We calculated the formation energy and band gap of 9 crystals that contain sodium with AM05. The runs were done in SIESTA. The table shows the results. The column for mean atomic mass follows directly from each formula.

```
crystal      structure  mean atomic mass (u)  formation energy (eV/atom)  band gap (eV)
Na2SO4            Cmcm                 20.29                      -1.814          5.048
NaBr         rock salt                 51.45                      -1.683          4.243
Na3SbS4          I-43m                 39.87                      -0.770          1.692
Na2SiO3         Cmc2_1                 20.34                      -2.345          3.999
KNa2Ti2AgO6         C2                 32.06                      -2.235          1.962
Na2Cd3Te4        P-43m                 99.29                      -0.466          1.037
Na2Mg3P2S       P4/mmm                 26.61                      -0.543          0.000
NaLiLu2O4        I-4m2                 55.48                      -2.908          3.988
NaZn         CsCl type                 44.18                       0.334          0.000
```

Crystals with a larger band gap mostly have a lower formation energy. The tendency does not hold for Na2SO4 and NaLiLu2O4. The band gap of Na2SO4 is larger (5.048 eV, against 3.988 eV for NaLiLu2O4). Its formation energy is higher (-1.814 eV/atom, against -2.908 eV/atom).

Band gaps from AM05 are usually smaller than measured ones.